# The volume per atom, density and formation energy of crystals that contain sulfur

This table gives the volume per atom, density and formation energy for 11 crystals that contain sulfur. The values come from calculations with PBE+D3(BJ), done in VASP. The mean atomic mass in the table was not calculated. It is taken from the formula.

\begin{tabular}{lrrrrr}
\hline
crystal & structure & volume per atom (Å³) & density (g/cm³) & mean atomic mass (u) & formation energy (eV/atom) \\
\hline
ZnIn2Ag2S5 & P3m1 & 24.318 & 4.582 & 67 & -0.3331 \\
Sb4Se3S3 & Pmn2\_1 & 25.026 & 5.442 & 82 & -0.3186 \\
As4Te3S3 & R3m & 23.175 & 5.579 & 78 & -0.1058 \\
Sb8Te5S7 & Pm & 27.118 & 5.623 & 92 & -0.2286 \\
BiSbS4 & P-6m2 & 22.588 & 5.623 & 76 & -0.0236 \\
Sn4Te2Se5S & P3m1 & 26.330 & 6.080 & 96 & -0.2978 \\
ZrPb3Se4S4 & P3m1 & 24.268 & 6.597 & 96 & -0.4111 \\
WMoTeS3 & Pmn2\_1 & 19.113 & 7.292 & 84 & -0.7533 \\
ReW2MoSeS7 & Pm & 17.559 & 7.512 & 79 & -0.7830 \\
InAuSeS & Pmm2 & 22.400 & 7.836 & 106 & -0.1176 \\
WTeS & P-3m1 & 20.661 & 9.202 & 114 & -0.4353 \\
\hline
\end{tabular}

In most cases, a larger volume per atom goes with a lower density. The tendency fails for Sb8Te5S7 and ZnIn2Ag2S5. Of the two, Sb8Te5S7 has the larger volume per atom, with 27.118 Å³ against 24.318 Å³. But the density of Sb8Te5S7 is higher: 5.623 g/cm³ against 4.582 g/cm³. Why is Sb8Te5S7 denser than ZnIn2Ag2S5 when its atoms take up more room? The answer lies in mass. The mean atomic mass of Sb8Te5S7 is 92 u, that of ZnIn2Ag2S5 only 67 u.